Using rVV10 as implemented in Quantum ESPRESSO, the densities of states near the Fermi level of 14 crystals that contain selenium were calculated. The results are shown below. The calculations start from structures that had been relaxed beforehand with PBE+D3(BJ). Unlike the other columns, the mean atomic mass comes from the formula alone and not from the calculations.

| crystal | DOS within 0.2 eV of the Fermi level (states/eV per atom) | mean atomic mass (u) |
|---|---|---|
| Nb2Se3S (P3m1) | 0.931 | 75.8 |
| ReSeS (P-6m2) | 0.815 | 99.1 |
| BiSe (rock salt) | 0.727 | 144.0 |
| Re2Se3S (P3m1) | 0.705 | 106.9 |
| NbSe2 (R-3m) | 0.598 | 83.6 |
| LiMo3Se6 (P-3m1) | 0.540 | 76.9 |
| TiSnSe2S2 (P3m1) | 0.527 | 64.8 |
| SnTeSe (P3m1) | 0.470 | 108.4 |
| LiTi3Se6 (P-3m1) | 0.428 | 62.4 |
| Bi3Se4 (R-3m) | 0.391 | 134.7 |
| SnSeS (R3m) | 0.334 | 76.6 |
| TaBiSe2S2 (Cm) | 0.265 | 102.0 |
| ZrTeSe (P3m1) | 0.254 | 99.3 |
| HfTeSe (P3m1) | 0.213 | 128.4 |

For the crystals listed, the density of states near the Fermi level and the mean atomic mass appear to be unrelated in any clear way. The 3 crystals that contain tellurium have a mean density of states near the Fermi level of 0.312 states/eV per atom, and the others one of 0.569 states/eV per atom. Nb2Se3S shows the highest density of states near the Fermi level in the table (0.931 states/eV per atom), while the lowest belongs to HfTeSe (0.213 states/eV per atom).